## Results for elemental crystals: density and mean nearest-neighbour distance

The table lists the density and mean nearest-neighbour distance of 7 elemental crystals, as calculated with SCAN+rVV10 in VASP 6.6.1.

| crystal | structure | density (g/cm³) | mean nearest-neighbour distance (Å) |
|---|---|---|---|
| P | P4_2/mnm | 2.760 | 2.05 |
| P | Pm-3m | 3.620 | 2.42 |
| Ti | hcp | 4.652 | 2.87 |
| As | P4_2/mnm | 6.274 | 2.41 |
| As | Pm-3m | 6.422 | 2.69 |
| Ag | hcp | 10.605 | 2.88 |
| Au | fcc | 19.282 | 2.88 |

At the top of the range in density stands Au with 19.282 g/cm³. At the bottom stands P (P4_2/mnm) with 2.760 g/cm³. Crystals with a higher density mostly have a larger mean nearest-neighbour distance as well. An exception is seen for As (P4_2/mnm) and P (Pm-3m): As (P4_2/mnm) has the higher density of the two (6.274 g/cm³ against 3.620 g/cm³), yet its mean nearest-neighbour distance is smaller (2.41 Å against 2.42 Å).